### Computed lattice parameter a, band gap and density of selected crystals of space group I-4m2 that contain phosphorus

The table lists the lattice parameter a, band gap and density of 8 crystals of space group I-4m2 that contain phosphorus, calculated with PBE+D3 in CP2K 2026.2. Unlike the other values, the mean atomic mass was not calculated but taken from the formula.

```
crystal     mean atomic mass (u)  a (Å)  band gap (eV)  density (g/cm³)
AlIn2P3                    58.26  4.081           1.20            4.020
Al3Ga4As6P                 60.02  4.023           0.92            4.337
Ga3As2P                    65.00  3.993           0.64            4.807
Ga4InP5                    54.86  3.936           1.23            4.203
In2BAsP2                   62.89  3.818           0.00            4.885
Al2InP2N                   40.79  3.743           0.28            3.796
Al2SbP2N                   41.95  3.676           0.00            3.778
Al2GaP2N                   33.27  3.644           0.38            3.359
```

The 3 crystals that contain nitrogen have a mean band gap of 0.22 eV, the others one of 0.80 eV. The lattice parameter a and the band gap tend to rise together, with a larger lattice parameter a usually accompanied by a larger band gap. The tendency does not hold for In2BAsP2 compared with Al2GaP2N. With lattice parameter a values of 3.818 Å and 3.644 Å, their band gaps are 0.00 eV and 0.38 eV, so the band gap of In2BAsP2 is smaller.